### Computed values of density and formation energy for crystals that contain germanium

The following table gives the calculated density and formation energy of 13 crystals that contain germanium. The calculations were carried out with PBEsol in VASP.

| crystal | structure | density (g/cm³) | formation energy (eV/atom) |
|---|---|---|---|
| Cd3Ge3B2C2 | P-6m2 | 6.5 | 0.8868 |
| HfSi3Ge3C | Pmm2 | 5.3 | 0.1012 |
| ZrSi3Ge3C | P3m1 | 4.3 | 0.0059 |
| MgSi2GeAs4 | I-4 | 4.1 | -0.0348 |
| Mg3Si2GeAs6 | P31m | 3.7 | -0.1104 |
| Li2Ag4GeSn | P4/nmm | 8.0 | -0.2174 |
| CoNi2Ge6 | I4/mmm | 7.6 | -0.2338 |
| Pt2SiGe | Pmc2_1 | 13.1 | -0.6079 |
| ZrTi3Si3Ge | Pm | 5.2 | -0.8265 |
| NiAg2GeO4 | Pmm2 | 7.3 | -0.8669 |
| Ba3GeSe4 | Pm-3m | 5.1 | -1.4309 |
| ZrGe3O8 | C222 | 5.3 | -2.0970 |
| ZrSi2GeO8 | P3m1 | 2.3 | -2.6250 |

Among the crystals listed, Pt2SiGe has the highest density, at 13.1 g/cm³, whereas the lowest density, 2.3 g/cm³, belongs to ZrSi2GeO8. Within this set of crystals, the formation energy shows no evident dependence on the density. The mean density is 4.3 g/cm³ among the 4 crystals that contain zirconium and 6.7 g/cm³ among the remaining ones.